**Crystals of space group Pnma: band gap and volume per atom**

For 11 crystals of space group Pnma I calculated the band gap and volume per atom with HSE06, running the calculations in the unnamed code. The table lists the results. The mean atomic mass is not a result of the calculations. It follows directly from each formula.

```
crystal  band gap (eV)  volume per atom (Å³)  mean atomic mass (u)
Sc2O3              4.0                 10.31                 27.58
GdScO3             6.1                 12.49                 50.04
Al2Os              0.0                 13.87                 81.40
MoAs               0.0                 15.88                 85.44
RuGe               0.0                 14.46                 86.85
CsGeBr3            3.3                 35.59                 89.05
CsSnBr3            3.2                 38.50                 98.27
CsPbBr3            3.7                 39.59                115.96
BaSn2              0.4                 36.97                124.92
CaPb2              0.0                 31.27                151.49
BaCaPb4            0.0                 33.98                167.70
```

Crystals with a larger volume per atom mostly have a higher mean atomic mass as well. Compare CsSnBr3 with CaPb2. With 38.50 Å³ against 31.27 Å³, CsSnBr3 has a larger volume per atom, yet its mean atomic mass of 98.27 u is lower than the 151.49 u of CaPb2. CsPbBr3 and BaCaPb4 also go against the tendency. CsPbBr3 has the larger volume per atom (39.59 Å³ against 33.98 Å³), yet its mean atomic mass of 115.96 u is lower than that of BaCaPb4, which is 167.70 u. Averaged over the 3 crystals that contain bromine, the volume per atom is 37.89 Å³. For the rest it is 21.15 Å³. In this table CsPbBr3 reaches the largest volume per atom, 39.59 Å³, while Sc2O3 has the smallest volume per atom, 10.31 Å³. I see a steady rise of the volume per atom along CsGeBr3 35.59 Å³, CsSnBr3 38.50 Å³, CsPbBr3 39.59 Å³, where a single element moves down a group.